### Crystals of space group P6_3mc that contain carbon and their lattice parameter a and density

We have now calculated the lattice parameter a and density for 8 crystals of space group P6_3mc that contain carbon, using r2SCAN in the unnamed plane-wave code, and the results are collected in the table. The mean atomic mass is not a calculated result. It follows directly from the formula.

| crystal | a (Å) | density (g/cm³) | mean atomic mass (u) |
|---|---|---|---|
| ZrAlWC | 3.132 | 8.745 | 78.5 |
| ZrTaAlC | 3.180 | 8.264 | 77.8 |
| TiSiC2 | 3.227 | 3.554 | 25.0 |
| LaNbInC | 3.339 | 7.462 | 89.7 |
| NbC | 3.434 | 6.190 | 52.5 |
| MoC | 3.523 | 7.501 | 54.0 |
| ZrC | 3.631 | 5.223 | 51.6 |
| HfC | 3.641 | 10.115 | 95.3 |

Across these crystals, the mean atomic mass does not follow the lattice parameter a in any obvious direction. Of the crystals in the table, HfC has the largest lattice parameter a, at 3.641 Å, and ZrAlWC the smallest, at 3.132 Å.

Not every crystal in this list is known to be makeable, and calculations like these cannot tell us. Some exist only on paper.